Band gap, ionisation energy and electron affinity in films with (10-10) faces

For 6 films with (10-10) faces, the band gap, ionisation energy and electron affinity given below were calculated with PBE+D3 using VASP. All structures are those obtained by prior relaxation with PBEsol.

| crystal | crystal structure | film | band gap (eV) | ionisation energy (eV) | electron affinity (eV) |
|---|---|---|---|---|---|
| ZnS(10-10) | wurtzite | 16.4 Å | 2.32 | 5.9 | 3.63 |
| AlN(10-10) | wurtzite | 10.8 Å | 2.64 | 5.7 | 3.01 |
| SiC(10-10) | P6_3mc | 10.7 Å, H-capped | 2.57 | 5.0 | 2.43 |
| SnC(10-10) | wurtzite | 15.4 Å, H-capped | 1.52 | 4.4 | 2.92 |
| CuH(10-10) | wurtzite | 7.3 Å | 0.41 | 4.3 | 3.94 |
| Li3N(10-10) | P6/mmm | 12.5 Å | 0.93 | 2.8 | 1.86 |

- Ionisation energy and band gap tend to rise together, a higher ionisation energy mostly going with a larger band gap.
- The tendency does not hold for ZnS(10-10) and AlN(10-10): the ionisation energy of ZnS(10-10) is higher (5.9 eV against 5.7 eV), while its band gap is smaller (2.32 eV against 2.64 eV).
- The highest ionisation energy, 5.9 eV, belongs to ZnS(10-10), the lowest, 2.8 eV, to Li3N(10-10).